Using Quantum ESPRESSO 7.5 at the PBEsol level, we computed the work function and density of states near the Fermi level of 10 films with (0001) faces. The table collects these results. The crystal structures had been relaxed with PBE before these calculations.

| crystal | crystal structure | film | work function (eV) | DOS within 0.2 eV of the Fermi level (states/eV per atom) |
|---|---|---|---|---|
| FeCo2(0001) | P-3m1 | 6.2 Å | 5.03 | 1.1 |
| Tl(0001) | hcp | 5.6 Å | 3.81 | 0.9 |
| Mn3Ir(0001) | – | 8 Å, Mn at the surface | 5.13 | 1.2 |
| Al3Fe2(0001) | – | 12 Å, Fe at the surface | 4.87 | 1.1 |
| Al3Ni2(0001) | – | 12 Å, Ni at the surface | 4.69 | 0.6 |
| Mn3Al3Ir2(0001) | – | 8 Å, Al at the surface | 4.74 | 1.0 |
| Pd(0001) | hcp | 18.5 Å | 5.44 | 2.4 |
| Ti2O3(0001) | R-3c | 9.3 Å | 3.18 | 1.0 |
| Ag2Au(0001) | CdI2 type | 21.7 Å | 4.69 | 0.3 |
| TaSi2(0001) | P6_222 | 11.0 Å | 4.28 | 0.7 |

The density of states near the Fermi level is highest for Pd(0001), at 2.4 states/eV per atom, and lowest for Ag2Au(0001), at 0.3 states/eV per atom. In most cases, the crystal with the larger work function also has the higher density of states near the Fermi level. Al3Ni2(0001) and Ti2O3(0001) go against this. The work function is larger for Al3Ni2(0001) (4.69 eV) than for Ti2O3(0001) (3.18 eV), whereas the density of states near the Fermi level of Al3Ni2(0001), 0.6 states/eV per atom, is lower than that of Ti2O3(0001), 1.0 states/eV per atom.